For 11 sheets that contain zirconium, the work function and layer spacing were computed at the LDA level with CP2K. The results are collected in the table.

```
crystal                         form  work function (eV)  layer spacing (Å)
ZrTeSe                      3 layers               5.172               6.37
ZrTiBr2   parallel, Br over a hollow               4.330               9.23
ZrSnS4                      3 layers               6.458               5.61
ZrTe2                       2 layers               5.138               6.61
ZrCl            parallel, Cl over Zr               4.064               8.64
ZrTiSe4                     3 layers               5.535               5.94
ZrTiTe4                     3 layers               5.150               6.53
ZrTiPTe2                    2 layers               5.287               9.49
ZrMoS4                      2 layers               6.371               5.86
ZrTe5                       2 layers               4.715               7.20
ZrSnSe4                     2 layers               5.968               6.01
```

Crystals with a larger work function tend to have a smaller layer spacing. Against this trend, the layer spacing of ZrTiPTe2 (9.49 Å) is larger than that of ZrTe2 (6.61 Å), even though the work function of ZrTiPTe2 (5.287 eV) is larger than that of ZrTe2 (5.138 eV).

Among the crystals listed, ZrTiPTe2 has the largest layer spacing, at 9.49 Å, and ZrSnS4 the smallest, at 5.61 Å. The 3 crystals that contain selenium have a mean layer spacing of 6.11 Å, the others one of 7.40 Å.